Here we give the band gaps of 8 crystals of space group P6_3/mmc. The values come from r2SCAN calculations in VASP 6.6.1. We did not relax the structures again. They had been relaxed with r2SCAN+rVV10 before. The mean atomic mass needs no calculation. The formula fixes it.

| crystal | mean atomic mass (u) | band gap (eV) |
|---|---|---|
| C | 12.01 | 0.000 |
| WS2 | 82.65 | 1.162 |
| MoTe2 | 117.05 | 0.880 |
| WTe2 | 146.35 | 0.984 |
| ReTe2 | 147.14 | 0.000 |
| Se2C | 56.65 | 0.000 |
| WSe2 | 113.93 | 1.144 |
| BP | 20.89 | 0.172 |

We see no clear link between the mean atomic mass and the band gap in these data. WTe2 and ReTe2 have nearly the same mean atomic mass: 146.35 u and 147.14 u. Their band gap differs clearly, 0.984 eV against 0.000 eV. Of the crystals here, 3 contain tungsten. For them the mean band gap is 1.097 eV, against 0.210 eV for the others.